Computed mean nearest-neighbour distance, electron affinity and ionisation energy in films that contain selenium

I ran PBE+D3(BJ) calculations in CP2K 2026.2 for 10 films that contain selenium, and the table gives the resulting mean nearest-neighbour distance, electron affinity and ionisation energy.

| crystal | crystal structure | film | mean nearest-neighbour distance (Å) | electron affinity (eV) | ionisation energy (eV) |
|---|---|---|---|---|---|
| Rb2Se(111) | antifluorite | 9.2 Å | 3.4892 | 1.24 | 3.0 |
| RbLuSe2(11-20) | R-3m | 4.2 Å | 2.8992 | 2.51 | 5.0 |
| BiSb3Te4Se2(010) | Cm | 4.2 Å | 2.7361 | 3.51 | 4.7 |
| ZnCdSeS(11-20) | R3m | 4.1 Å | 2.3615 | 3.70 | 5.9 |
| CdSe(10-10) | wurtzite | 3.7 Å | 2.6132 | 3.77 | 5.6 |
| Ga2Se3(010) | Cc | 11.7 Å | 2.3884 | 3.97 | 5.2 |
| AlAgSeS(010) | Cc | 8.3 Å | 2.3581 | 3.98 | 5.8 |
| ZnCdTeSe(110) | – | 9 Å, Se at the surface | 2.5530 | 4.16 | 5.4 |
| Hg2TeSe(110) | Pmc2_1 | 3.9 Å | 2.6828 | 4.20 | 5.2 |
| LaBiSe2O(100) | P4/nmm | 8.2 Å | 2.5409 | 4.21 | 4.9 |

The ionisation energy and the mean nearest-neighbour distance tended to move in opposite directions: where the ionisation energy was higher, the mean nearest-neighbour distance was mostly smaller. One exception was CdSe(10-10): its ionisation energy was higher than that of Ga2Se3(010) (5.6 eV against 5.2 eV), yet its mean nearest-neighbour distance was larger (2.6132 Å against 2.3884 Å). For the 3 crystals that contain cadmium, the ionisation energy averaged 5.6 eV, compared with 4.8 eV for the remaining ones.